Calculations with r2SCAN in GPAW provide the band gap and formation energy of the 10 crystals that contain sulfur shown in the table below. The column of mean atomic mass is obtained from the formula of each crystal rather than from the calculations.

| crystal | structure | mean atomic mass (u) | band gap (eV) | formation energy (eV/atom) |
|---|---|---|---|---|
| SnPb3S4 | Pmm2 | 108.57 | 0.631 | -0.616 |
| HfS | WC type | 105.28 | 0.000 | -1.721 |
| Ta3CS2 | Amm2 | 103.16 | 0.000 | -0.483 |
| Cd4Te2SeS | P-42m | 101.98 | 0.911 | -0.649 |
| KLuS2 | R-3m | 69.55 | 2.724 | -2.168 |
| GaCd2AgS4 | Pmn2_1 | 66.33 | 1.549 | -0.734 |
| TaNbS5 | Pm | 62.02 | 0.000 | -0.779 |
| YS | NiAs type | 60.48 | 0.000 | -2.191 |
| ZnCu2GeS4 | Ama2 | 49.17 | 0.000 | -0.481 |
| Sn2SO5 | C2/m | 43.68 | 2.746 | -1.385 |

In these data, knowledge of the band gap gives little indication of the formation energy. For KLuS2 and Sn2SO5 the band gap is practically the same (2.724 eV and 2.746 eV), whereas the formation energy is not (-2.168 eV/atom and -1.385 eV/atom).